### Computed effective electron mass, formation energy and effective hole mass for crystals of space group Cm

For 16 crystals of space group Cm, the effective electron mass, formation energy and effective hole mass given here were obtained from LDA calculations carried out with SIESTA.

| crystal | electron mass (mₑ) | formation energy (eV/atom) | hole mass (mₑ) |
|---|---|---|---|
| LiSiGeN3 | 0.45 | −1.2002 | 1.91 |
| YAl2GaN4 | 0.26 | −1.5628 | 1.72 |
| MgGeO2 | 0.92 | −2.1133 | 1.59 |
| Li3TaNb2O9 | 0.96 | −2.9151 | 1.55 |
| CdSn5O6 | 0.41 | −1.5301 | 1.06 |
| AlGaS3 | 0.52 | −1.0118 | 0.94 |
| AlBN2 | 0.71 | −1.3959 | 0.87 |
| HfSiC2 | 0.64 | −0.1702 | 0.74 |
| ZrSiC2 | 2.38 | −0.1320 | 0.74 |
| ZnPb3Se2S2 | 0.32 | −0.4463 | 0.56 |
| Al2PN | 0.30 | −1.0450 | 0.43 |
| Mg2Zn3CdTe2Se4 | 0.12 | −0.6670 | 0.30 |
| MgPb3Se2S2 | 0.22 | −0.8261 | 0.19 |
| Al2GaIn5As2P6 | 0.07 | −0.2886 | 0.16 |
| Al3InSbAs3 | 0.09 | −0.3274 | 0.16 |
| Al2In3BAs6 | 0.04 | −0.1655 | 0.08 |

Among the entries, ZrSiC2 has the highest formation energy at −0.1320 eV/atom, while Li3TaNb2O9 has the lowest, at −2.9151 eV/atom. The effective hole mass and the formation energy tend to move in opposite directions: where the effective hole mass is larger, the formation energy is mostly lower. This is not without exceptions. HfSiC2, whose effective hole mass of 0.74 mₑ is larger than that of MgPb3Se2S2 (0.19 mₑ), has a formation energy of −0.1702 eV/atom, which is higher than the −0.8261 eV/atom of MgPb3Se2S2. A mean formation energy of −2.1862 eV/atom is found for the 3 crystals that contain oxygen, against −0.7107 eV/atom for all other entries.